**Work function and density of states near the Fermi level computed for films with (100) faces**

For 11 films with (100) faces, the work function and density of states near the Fermi level were calculated with PBE+D3(BJ) in CP2K 2026.2 and are given in the table. The crystal structures were relaxed with PBEsol before these calculations.

\begin{tabular}{lrrrr}
\hline
crystal & crystal structure & film & work function (eV) & DOS within 0.2 eV of the Fermi level (states/eV per atom) \\
\hline
NaAlSi(100) & P4/nmm & 16.4 Å & 3.56 & 0.09 \\
LaCu2Sn2(100) & P4/nmm & 8.9 Å & 3.99 & 0.54 \\
In5Sb3As2(100) & – & 14 Å, As at the surface & 4.17 & 0.43 \\
In5Bi2Sb3(100) & – & 14 Å, Bi at the surface & 4.25 & 0.44 \\
AlGa2Sb2As(100) & I-4m2 & 5.3 Å & 4.30 & 0.32 \\
InSb(100) & – & 14 Å, Sb at the surface & 4.31 & 0.48 \\
Si2Ge4Sn3C(100) & Imm2 & 8.0 Å & 4.31 & 0.40 \\
In5Sb3P2(100) & – & 14 Å, P at the surface & 4.33 & 0.50 \\
Cu2AgAuSn2(100) & I4mm & 6.2 Å & 4.39 & 0.32 \\
Cu3Sn(100) & Pmmn & 4.3 Å & 4.58 & 0.49 \\
Si2GeC(100) & Pmn2\_1 & 4.9 Å & 4.87 & 0.35 \\
\hline
\end{tabular}

The work function and the density of states near the Fermi level do not appear to be related in any clear way here.